## Crystals that contain lead: density and mean nearest-neighbour distance

This table holds calculated density and mean nearest-neighbour distance for 10 crystals that contain lead. The method is PBEsol, and the program is Quantum ESPRESSO 7.5.

\begin{tabular}{lrrr}
\hline
crystal & structure & density (g/cm³) & mean nearest-neighbour distance (Å) \\
\hline
K2Pb3Bi & R-3m & 7.286 & 3.4748 \\
SrPbTe2 & P4/mmm & 6.554 & 3.2611 \\
Y5Pb3 & P6\_3/mcm & 7.807 & 3.1090 \\
SnPb6S7 & R-3 & 7.428 & 2.9132 \\
PtPb3P2 & P1 & 9.761 & 2.5197 \\
Si5Pb & C2/m & 4.243 & 2.3901 \\
K2SnPbH6 & P4/mmm & 4.073 & 2.3319 \\
Si2Ge3Pb2C & Fmm2 & 6.504 & 2.2038 \\
GePbC2 & P3m1 & 8.501 & 2.0435 \\
BaTi2PbO6 & I4mm & 7.028 & 2.0377 \\
\hline
\end{tabular}

Mean nearest-neighbour distance ranges from 2.0377 Å for BaTi2PbO6 to 3.4748 Å for K2Pb3Bi. Here density says little about mean nearest-neighbour distance. With almost equal densities, 6.554 g/cm³ and 6.504 g/cm³, SrPbTe2 and Si2Ge3Pb2C still differ clearly in mean nearest-neighbour distance: 3.2611 Å against 2.2038 Å. Not all of these crystals are necessarily makeable, which these calculations cannot show. Some exist only on paper.